The table lists band gap and minimum optical phonon frequency for 10 crystals of space group R-3m that contain oxygen. All values were calculated with HSE06 in the unnamed plane-wave code.

```
crystal    band gap (eV)  min. optical phonon at Γ (cm⁻¹)
CoNiO2               0.0                              203
CoPtO2               0.0                              170
ScSiO                0.8                              154
PdIrO2               0.0                              143
PdRuO2               0.0                              139
LaAgO2               4.2                               85
GaAgO2               2.0                               81
Ca2AuBrO2            4.1                               69
NiPdO2               0.0                             −296
NiAgO2               0.0                            −1290
```

Across these crystals, knowing the band gap says little about the minimum optical phonon frequency. At the top of the range in minimum optical phonon frequency stands CoNiO2 with 203 cm⁻¹. At the bottom stands NiAgO2 with −1290 cm⁻¹. A negative phonon frequency in this table marks an imaginary mode, and such a mode shows that the structure is not stable in this form.